The entries of the following table give the formation energy, density, Young's modulus and bulk modulus of 11 crystals of four elements, as computed with SevenNet-l3i5 in SevenNet.

```
crystal,structure,formation energy (eV/atom),density (g/cm³),Young's modulus (GPa),bulk modulus (GPa)
Mn3GaCo3Sn,P4mm,-0.006,8.808,197.3,191
AlCuPtRu2,I4mm,-0.294,12.011,192.4,286
LiAlFe4Se8,F-43m,-0.395,5.449,42.6,71
SiGeP2O,P2_1,-0.589,3.242,48.9,24
Sc2AlGaN4,Cm,-1.238,4.803,270.7,202
KGdRu2O6,P4/mmm,-1.606,6.640,159.9,177
Zn3AlGaO6,Pm,-1.839,5.226,132.0,161
Zn2Si2GeO8,C2/m,-1.980,4.319,106.3,77
ZnAl4SnO8,C2/m,-2.200,4.575,171.6,168
Na3Ta2NbO9,P-3m1,-2.555,5.811,254.5,188
Sc3InSi4O14,C2,-2.930,3.691,176.0,157
```

The two ends of the range in Young's modulus are marked by Sc2AlGaN4, with 270.7 GPa, and by LiAlFe4Se8, with 42.6 GPa. The bulk modulus and the Young's modulus broadly rise together. Where the bulk modulus is higher, the Young's modulus is usually higher too.

The trend does not hold for every pair. For AlCuPtRu2 the bulk modulus is 286 GPa, higher than the 188 GPa of Na3Ta2NbO9, but the Young's modulus of AlCuPtRu2 is 192.4 GPa, which is lower than the 254.5 GPa found for Na3Ta2NbO9. The 3 crystals that contain silicon have a mean Young's modulus of 110.4 GPa, while the mean for the remaining crystals is 177.6 GPa.